The table lists 14 crystals of space group P6_3/m with their density and mean nearest-neighbour distance. We calculated these values with PET-OMat-S, using UPET. The mean atomic mass column requires no calculation. The formula alone determines it.

| crystal | mean atomic mass (u) | density (g/cm³) | mean nearest-neighbour distance (Å) |
|---|---|---|---|
| InMo3Se3 | 91.37 | 6.61 | 2.7453 |
| Ce3TaCl3O6 | 61.82 | 6.49 | 2.3182 |
| DyH3O3 | 30.50 | 5.77 | 1.1807 |
| Sn3N4 | 58.88 | 5.71 | 2.0505 |
| LaI3 | 129.90 | 5.21 | 3.2962 |
| Ge3N4 | 39.13 | 5.12 | 1.8520 |
| LaBr3 | 94.66 | 4.87 | 3.1053 |
| LaF3 | 48.98 | 4.83 | 2.4324 |
| CeH3O3 | 27.31 | 4.45 | 1.1960 |
| LaH3O3 | 27.13 | 4.33 | 1.1996 |
| V3S4 | 40.15 | 3.99 | 2.3425 |
| YH3O3 | 19.99 | 3.77 | 1.1806 |
| Mg3Ge | 36.39 | 2.87 | 2.7919 |
| Li2CO3 | 12.31 | 2.20 | 1.5457 |

InMo3Se3 has the highest density in the table, at 6.61 g/cm³. Li2CO3 has the lowest, at 2.20 g/cm³. A higher density usually goes with a higher mean atomic mass in this set.

The trend does not hold for DyH3O3 and LaBr3. DyH3O3 has a density of 5.77 g/cm³, which is higher than the 4.87 g/cm³ of LaBr3. Its mean atomic mass of 30.50 u is still lower than the 94.66 u of LaBr3. Density is mean atomic mass over volume per atom. For LaBr3, the mean atomic mass is larger than for DyH3O3, but the volume per atom is also larger, 32.25 Å³ against 8.78 Å³. The volume difference dominates. Hence LaBr3 is the less dense crystal. LaI3 and Ge3N4 have nearly the same density, at 5.21 g/cm³ and 5.12 g/cm³. Their mean atomic masses differ clearly, at 129.90 u and 39.13 u.